The table lists the distance to the site's neighbours and density of states near the Fermi level of 6 point defects in crystals that contain hafnium, calculated with PBEsol in SIESTA 5.4.2.

| crystal | crystal structure | defect | mean distance to neighbours (Å) | DOS within 0.4 eV of the Fermi level (states/eV per atom) |
|---|---|---|---|---|
| HfV2 | cubic Laves | 25% W | 2.9735 | 1.6 |
| HfNb2 | P-3m1 | 25% Mn | 2.9823 | 1.3 |
| Hf3Si2 | P4/mbm | 8.33% Zr | 2.7605 | 0.7 |
| Sr2HfRuO6 | I4/m | 16.7% N | 1.9863 | 0.4 |
| HfSi2 | Cmcm | 12.5% Ga | 2.7058 | 0.2 |
| Hf2Al4C5 | R-3m | 6.67% N | 2.3292 | 0.1 |

Where the density of states near the Fermi level is higher, the distance to the site's neighbours is mostly larger too. HfV2 with 25% W and HfNb2 with 25% Mn go against this: HfV2 with 25% W has the higher density of states near the Fermi level (1.6 states/eV per atom against 1.3 states/eV per atom), yet its distance to the site's neighbours is smaller (2.9735 Å against 2.9823 Å).